Calculated volume per atom, band gap and formation energy of crystals that contain gallium

We calculated the volume per atom, band gap and formation energy of 12 crystals that contain gallium with PBEsol, using VASP. The results are collected in the table. The mean atomic mass column needs no calculation, since it follows from the formula alone.

```
crystal,structure,volume per atom (Å³),mean atomic mass (u),band gap (eV),formation energy (eV/atom)
AlGa4InSb6,P3m1,29.71,95.9,0.00,-0.08
AlGa2InSb4,R3m,30.26,96.0,0.00,-0.09
AlGa2In3N6,Amm2,10.95,49.6,0.38,-0.10
ZnAlGaSiAs4,I-4,22.09,61.2,1.14,-0.27
AlGa2In3P6,C2,22.67,58.1,1.17,-0.31
Ga4SbN3,P3m1,14.97,55.3,0.00,-0.34
GaIn2Cu3Se6,P-4m2,23.26,80.3,0.00,-0.42
GaTlSeS,Fmmm,24.13,96.3,0.35,-0.57
Li2Ga2Se3S,C2,22.15,52.8,2.30,-0.92
GaCd4AgO6,P2/m,12.46,60.3,0.00,-1.03
Mg4Ga2O7,P6_3/mmc,11.24,26.8,2.54,-2.40
CaZrGa2O6,R32,10.70,36.7,3.47,-2.54
```

If one sorts the crystals by mean atomic mass, the band gap mostly moves the other way: a higher mean atomic mass tends to come with a smaller band gap. One exception is ZnAlGaSiAs4. Its mean atomic mass is higher than that of Ga4SbN3 (61.2 u against 55.3 u), and still its band gap, at 1.14 eV, is larger than that of Ga4SbN3, at 0.00 eV. The mean band gap is 2.00 eV for the 3 crystals that contain oxygen and 0.59 eV for all others.